For 7 crystals of space group P-42m that contain sulfur I computed the band gaps using HSE06@PBE as implemented in GPAW 26.7.0. The values are collected below. The crystal structures were relaxed beforehand with PBEsol, not with the method used here. The mean atomic mass is not a result of the calculations. It follows directly from the formula.

| crystal | band gap (eV) | mean atomic mass (u) |
|---|---|---|
| Li2NbAgS4 | 3.24 | 42.86 |
| ZnGa2S4 | 3.20 | 47.58 |
| Mg4Te2SeS | 2.54 | 57.93 |
| Zn4TeSeS2 | 2.10 | 66.53 |
| ZrHf3S8 | 1.90 | 73.60 |
| Zn4Te2SeS | 1.87 | 78.47 |
| Au8SO3 | 1.46 | 137.98 |

Li2NbAgS4 has the largest band gap in the table, 3.24 eV, and Au8SO3 the smallest, 1.46 eV. If I sort the table by mean atomic mass, it is sorted by band gap in reverse, with no exception.